# Computed lattice parameter a, density of states near the Fermi level and formation energy for crystals of space group R3m that contain nitrogen

Here are lattice parameter a, density of states near the Fermi level and formation energy of 10 crystals of space group R3m that contain nitrogen. Every number comes from an LAK calculation in VASP.

| crystal | a (Å) | DOS within 0.2 eV of the Fermi level (states/eV per atom) | formation energy (eV/atom) |
|---|---|---|---|
| ZrHfCN | 3.282 | 0.2 | -1.50 |
| ZrNbCN | 3.246 | 0.3 | -1.13 |
| ZrTaCN | 3.222 | 0.3 | -1.18 |
| ZrMoCN | 3.206 | 0.4 | -0.77 |
| HfTaCN | 3.198 | 0.3 | -1.20 |
| TaNbCN | 3.176 | 0.3 | -0.83 |
| TaWCN | 3.151 | 0.3 | -0.34 |
| TaMoCN | 3.142 | 0.3 | -0.50 |
| TaVCN | 3.079 | 0.4 | -0.83 |
| VWCN | 3.047 | 0.4 | -0.34 |

Crystals with a larger lattice parameter a tend to have a lower formation energy, though not without exceptions. ZrNbCN goes against this: its lattice parameter a is larger than that of HfTaCN (3.246 Å against 3.198 Å), yet its formation energy is higher (-1.13 eV/atom against -1.20 eV/atom). For the 4 entries that contain zirconium, the average lattice parameter a comes to 3.239 Å, and for the remainder to 3.132 Å.

Calculations of this kind don't show whether all of these crystals can be made. Some of them exist only on paper.